Data brief on crystals that contain aluminium: elastic constant C44, elastic constant C13 and mean nearest-neighbour distance

This brief covers 7 crystals that contain aluminium. The elastic constant C44, elastic constant C13 and mean nearest-neighbour distance in the table come from my PBEsol calculations in VASP.

| crystal | structure | C44 (GPa) | C13 (GPa) | mean nearest-neighbour distance (Å) |
|---|---|---|---|---|
| Al3NiRhIr | P4mm | 128.7 | 183.04 | 2.536 |
| Y2ScAlN4 | R3m | 122.4 | 97.12 | 2.268 |
| Y2AlN3 | P-3m1 | 109.5 | 96.46 | 2.281 |
| Al4GaP5 | I-4 | 61.0 | 65.26 | 2.364 |
| CaAlAsO | P6_3mc | 41.4 | 41.27 | 2.078 |
| CaAlBiO | P6_3mc | 27.1 | 25.58 | 2.168 |
| NaMg2AlSe4 | I-42m | 20.6 | 37.27 | 2.492 |

The elastic constant C44 and the elastic constant C13 tend to rise together in this table. CaAlBiO and NaMg2AlSe4 do not fit the tendency. With 27.1 GPa against 20.6 GPa, CaAlBiO has the higher elastic constant C44, while its elastic constant C13 of 25.58 GPa is lower than the 37.27 GPa of NaMg2AlSe4. Al3NiRhIr has the highest elastic constant C44 here (128.7 GPa), while NaMg2AlSe4 has the lowest (20.6 GPa).